Comparing volume per atom, density and formation energy across crystals that contain cadmium

I calculated the volume per atom, density and formation energy of 17 crystals that contain cadmium with PBEsol. The program used was VASP. The results are collected in the table. The calculations did not produce the mean atomic mass. It was worked out from the formula.

| crystal | structure | volume per atom (Å³) | mean atomic mass (u) | density (g/cm³) | formation energy (eV/atom) |
|---|---|---|---|---|---|
| CaCd2Sb2 | P-3m1 | 27.916 | 102 | 6.048 | −0.453 |
| MgZn2CdSeS3 | Cm | 22.173 | 55 | 4.144 | −0.856 |
| CdPbTe2 | C2/m | 30.058 | 144 | 7.939 | −0.310 |
| Mg2ZnCd3O6 | P2/m | 11.818 | 46 | 6.407 | −1.596 |
| Li4ZnCdCl8 | F-43m | 20.168 | 35 | 2.877 | −1.546 |
| Cd5PbSe3S3 | P3m1 | 27.990 | 92 | 5.450 | −0.525 |
| Cd3Hg5S8 | P3m1 | 25.258 | 100 | 6.561 | −0.340 |
| Cd2ReC2 | Imm2 | 18.446 | 87 | 7.833 | 1.101 |
| MgZnCdO3 | P-3m1 | 10.681 | 42 | 6.480 | −1.725 |
| Mg4ZnCdO6 | Cm | 12.504 | 31 | 4.106 | −2.223 |
| Sr5CdO6 | Pmmm | 16.210 | 54 | 5.519 | −2.531 |
| CdSiSbAs | I2_12_12_1 | 26.718 | 84 | 5.239 | 0.022 |
| ZnCdAsBr | R3m | 28.206 | 83 | 4.896 | −0.264 |
| Cd3TeSe2 | Immm | 23.992 | 104 | 7.184 | −0.384 |
| MgCd3Sn2O6 | P3m1 | 16.372 | 58 | 5.874 | −1.227 |
| MgCdNF | P3m1 | 15.291 | 42 | 4.608 | −0.971 |
| Ga2CdSnSb4 | Cm | 31.398 | 107 | 5.670 | −0.032 |

The volume per atom ranges from 10.681 Å³ for MgZnCdO3 to 31.398 Å³ for Ga2CdSnSb4. The columns for mean atomic mass and volume per atom show a trend. The volume per atom mostly increases as the mean atomic mass increases. The trend does not hold for Cd3TeSe2 and ZnCdAsBr. Cd3TeSe2 has a mean atomic mass of 104 u, while ZnCdAsBr has 83 u. However, Cd3TeSe2 has a volume per atom of 23.992 Å³, which is smaller than the 28.206 Å³ of ZnCdAsBr. A mean volume per atom of 13.517 Å³ is found for the 5 crystals that contain oxygen. The remaining crystals give a mean of 24.801 Å³.